Listed below are the minimum direct gaps of 14 crystals that contain tin, as calculated in Quantum ESPRESSO 7.5 with LDA. Structural relaxation had been carried out beforehand with rev-vdW-DF2, and the resulting structures were used without further change. Unlike the other columns, the mean atomic mass is not calculated but is determined by the formula alone.

```
crystal,structure,minimum direct gap (eV),mean atomic mass (u)
Sn3Se2S4,P3m1,0.9,71
SnTe,P6_3/mmc,0.4,123
CdSnCl4,C2/m,3.0,62
ZrHfSn2Se4S4,P3m1,0.9,79
CdSnSeS,R3m,0.7,86
GeSnS2,Cmc2_1,0.9,64
ZnSnO2,P4/nmm,1.5,54
CdSn3O4,C2/m,1.0,67
CdSn3O4,Cm,0.9,67
GeSnS2,Pmc2_1,1.2,64
GeSnS2,P2_1/m,1.0,64
GeSnO2,Cmc2_1,2.1,56
HfSn3Se5S3,P3m1,0.8,85
GeSnSe2,Pmc2_1,0.8,87
```

The minimum direct gap ranges from 0.4 eV for SnTe to 3.0 eV for CdSnCl4. As a general tendency, rather than a rule, the crystals with a larger minimum direct gap are those with a lower mean atomic mass.

The tendency does not hold for CdSn3O4 (C2/m) and GeSnS2 (Cmc2_1). The minimum direct gap is 1.0 eV for CdSn3O4 (C2/m) and 0.9 eV for GeSnS2 (Cmc2_1), but the mean atomic mass of CdSn3O4 (C2/m), 67 u, is higher than the 64 u of GeSnS2 (Cmc2_1). A further exception is found for CdSnCl4 and ZnSnO2. Although CdSnCl4 has the larger minimum direct gap (3.0 eV against 1.5 eV), its mean atomic mass of 62 u is higher than that of ZnSnO2, which is 54 u.